Computed substitution energy, change in volume per atom and distance to the site's neighbours for point defects in crystals that contain silicon

We calculated the substitution energy, change in volume per atom and distance to the site's neighbours of 19 point defects in crystals that contain silicon. The method was PBEsol. The calculations ran in GPAW.

| crystal | crystal structure | defect | substitution energy (eV) | change in volume (%) | mean distance to neighbours (Å) |
|---|---|---|---|---|---|
| WMoSi4 | I4_1/amd | Pb-doped, cell of 24 atoms | 7.77 | 5.725 | 2.812 |
| Si3Sn2C5 | R3m | Bi-doped, cell of 30 atoms | 3.70 | 3.820 | 2.300 |
| Si5C3 | P-43m | Mn-doped, cell of 32 atoms | 2.39 | -0.725 | 2.214 |
| Si4GeC | P3m1 | Bi-doped, cell of 24 atoms | 2.20 | 2.313 | 2.354 |
| TiSiC2 | P6_3mc | Ga-doped, cell of 32 atoms | 2.19 | 0.811 | 2.054 |
| SiSnC2 | P3m1 | Sb-doped, cell of 36 atoms | 1.40 | -0.379 | 2.079 |
| Si2GeSn | P-4m2 | Bi-doped, cell of 32 atoms | 1.21 | 2.640 | 2.710 |
| CoSi | P2_13 | Pd-doped, cell of 32 atoms | 0.82 | 1.811 | 2.585 |
| Si9Ge7 | Pm | Al-doped, cell of 32 atoms | 0.65 | 0.757 | 2.448 |
| Ti3V2Si3 | P6_3/mcm | W-doped, cell of 32 atoms | 0.59 | 0.757 | 2.560 |
| Si3Ge | R3 | As-doped, cell of 24 atoms | 0.45 | 0.099 | 2.449 |
| SiGe2 | C2/m | Al-doped, +0.5% biaxial strain in the (001) plane, cell of 36 atoms | 0.37 | 0.053 | 2.453 |
| Ba3SrSi8 | R32 | Zn-doped, cell of 24 atoms | 0.16 | 0.329 | 2.447 |
| SiGe3Sn2 | P3m1 | Al-doped, cell of 24 atoms | 0.05 | -1.719 | 2.463 |
| SrAlSi | P-6m2 | Sb-doped, cell of 24 atoms | 0.00 | 1.550 | 2.637 |
| Si3Sn | R3m | Ga-doped, cell of 28 atoms | -0.05 | -1.713 | 2.402 |
| NiSi2 | I4/mmm | Co-doped, −0.75% biaxial strain in the (001) plane, cell of 24 atoms | -0.74 | -0.760 | 2.303 |
| Si4GeC3 | P-43m | B-doped, cell of 32 atoms | -1.98 | -3.778 | 1.920 |
| ZrSiC2 | R3m | N-doped, +3.6% biaxial strain in the (0001) plane, cell of 28 atoms | -2.48 | -0.427 | 1.858 |

The highest substitution energy in the table belongs to Pb-doped WMoSi4, at 7.77 eV. The lowest belongs to N-doped ZrSiC2, at -2.48 eV. Crystals with a larger change in volume per atom mostly have a higher substitution energy as well. Not every pair follows the trend. For Sb-doped SrAlSi, the change in volume per atom is 1.550 % and the substitution energy is 0.00 eV. For Mn-doped Si5C3, they are -0.725 % and 2.39 eV. So Sb-doped SrAlSi has the larger change in volume per atom but the lower substitution energy.

We consider neutral defects only. The defect energies refer to exchange of atoms with the pure elements.